**Calculated minimum optical phonon frequency, density and elastic constant C11 of crystals of space group R-3m**

I used SevenNet 0.13.0 with SevenNet-l3i5+D3(BJ) to calculate the minimum optical phonon frequency, density and elastic constant C11 for 9 crystals of space group R-3m. The table gives the values I obtained.

| crystal | min. optical phonon at Γ (cm⁻¹) | density (g/cm³) | C11 (GPa) |
|---|---|---|---|
| ZrSi5N8 | 143.13 | 4.45 | 522 |
| Si5PbN8 | 123.15 | 5.77 | 509 |
| Sc4AlN5 | 120.35 | 4.33 | 386 |
| Mg3Zn2O5 | 97.64 | 4.92 | 286 |
| LiAsO2 | −266.95 | 4.58 | 196 |
| MnBi2Te2Se2 | 30.97 | 7.51 | 69 |
| Bi2Te3 | 38.31 | 7.93 | 61 |
| Li3AgCl4 | 50.64 | 3.25 | 57 |
| Li3AgH4 | −298.15 | 3.22 | 35 |

Of all the crystals in the table, ZrSi5N8 has the highest elastic constant C11 (522 GPa) and Li3AgH4 the lowest (35 GPa). In general I found that a higher elastic constant C11 goes together with a higher minimum optical phonon frequency, but not in every case. An example that breaks the pattern is LiAsO2 compared with Li3AgCl4. Its elastic constant C11 (196 GPa) is higher than that of Li3AgCl4 (57 GPa), and still its minimum optical phonon frequency (−266.95 cm⁻¹) is lower than the 50.64 cm⁻¹ of Li3AgCl4. The 3 crystals that contain nitrogen have a mean elastic constant C11 of 472 GPa, while the others have a mean of 117 GPa.

Some frequencies in the table are negative. These are imaginary frequencies, and they show that the structure is not stable as it is.